This entry collects band gap, density and lattice parameter a for 9 crystals of space group I-43d. None of the values is measured: I calculated all of them in the unnamed code with PBEsol.

```
crystal    band gap (eV)  density (g/cm³)   a (Å)
Si3N4                4.0            3.465  6.4546
Ge3N4                1.8            5.755  6.8124
Sn3N4                0.3            6.680  7.4280
Zr3N4                1.5            5.022  7.5831
Zr3Ni3Sb4            0.5            8.495  9.0141
Pa3Sb4               0.0           10.667  9.0242
La3Pd3As4            0.0            7.986  9.5148
La3Pt3As4            0.0            9.907  9.5561
La3Au3As4            0.7            9.479  9.7121
```

A higher density mostly goes with a larger lattice parameter a in this table. The lattice parameter a of Pa3Sb4 is smaller than that of La3Au3As4 (9.0242 Å against 9.7121 Å), even though Pa3Sb4 has the higher density (10.667 g/cm³ against 9.479 g/cm³). In the series Si3N4 6.4546 Å, Ge3N4 6.8124 Å, Sn3N4 7.4280 Å a single element is replaced by the next one down its group each time, and each replacement raises the lattice parameter a. The lattice parameter a ranges from 6.4546 Å for Si3N4 to 9.7121 Å for La3Au3As4.

With PBEsol, I expect band gaps that are usually smaller than the measured values.